We calculated the Poisson's ratio, Debye temperature and bulk modulus of 8 crystals of space group P4/mmm at the PET-OMAD-S level with UPET. The values are listed in the table below.

```
crystal  Poisson's ratio  elastic Debye temperature (K)  bulk modulus (GPa)
LiNiH2              0.22                         805.98                 131
Hf2CN               0.22                         515.24                 246
Zr2CN               0.23                         664.51                 231
PdRh                0.32                         397.61                 246
Sr2SeS              0.25                         286.75                  49
WSO2                0.27                         510.34                 177
Ti2CN               0.22                         897.35                 259
RhIr                0.23                         480.29                 334
```

As a rule, though not in every case, the Poisson's ratio is lower for crystals whose Debye temperature is higher. A comparison of Zr2CN and Hf2CN runs against this tendency. Zr2CN has the higher Debye temperature of the two (664.51 K against 515.24 K), while its Poisson's ratio (0.23) is higher than that of Hf2CN (0.22).